## Survey of maximum zone-centre phonon frequency without LO shift, volume per atom and minimum optical phonon frequency across crystals of space group P-4m2

Calculations with PBE in CP2K provided the maximum zone-centre phonon frequency without LO shift, volume per atom and minimum optical phonon frequency of 13 crystals of space group P-4m2, which are presented in the following table. The mean atomic mass is determined by the formula of each crystal and is therefore independent of the calculations.

| crystal | max. phonon at Γ, no LO shift (cm⁻¹) | mean atomic mass (u) | volume per atom (Å³) | min. optical phonon at Γ (cm⁻¹) |
|---|---|---|---|---|
| HfSiC2 | 747.50 | 58 | 13.06 | 220.3 |
| Ti2Pt2SiGe | 328.90 | 98 | 17.54 | 110.7 |
| TaAlO4 | 747.14 | 45 | 9.98 | 64.4 |
| RbScZnN2 | 465.07 | 45 | 19.51 | 53.0 |
| In2SbP | 261.92 | 96 | 31.49 | 49.6 |
| CdPbSe2 | 148.70 | 119 | 35.37 | 33.1 |
| Pb2TeSe | 117.75 | 155 | 45.25 | 15.4 |
| ZrHf3Se8 | 229.84 | 105 | 23.93 | -53.5 |
| CuInS2 | 288.74 | 61 | 21.99 | -89.2 |
| ScTaO4 | 670.10 | 48 | 10.69 | -123.7 |
| Al2Ga2Sb3As | 334.62 | 79 | 28.70 | -145.7 |
| KCuPbN2 | 319.93 | 68 | 20.82 | -163.1 |
| YTaO4 | 653.93 | 56 | 11.58 | -176.8 |

The data suggest an inverse tendency: where the maximum zone-centre phonon frequency without LO shift is higher, the volume per atom is usually smaller. HfSiC2 and ScTaO4 go against this tendency. HfSiC2 has the higher maximum zone-centre phonon frequency without LO shift of the two (747.50 cm⁻¹ against 670.10 cm⁻¹). Yet its volume per atom is larger: 13.06 Å³ against 10.69 Å³. The 3 crystals that contain selenium have a mean volume per atom of 34.85 Å³, compared with 18.54 Å³ for the remaining ones. With a volume per atom of 45.25 Å³, Pb2TeSe stands at the top of the set. TaAlO4 stands at the bottom, with 9.98 Å³. Negative entries in the phonon frequency table represent imaginary frequencies. Their presence shows that the structure is not stable in the form considered.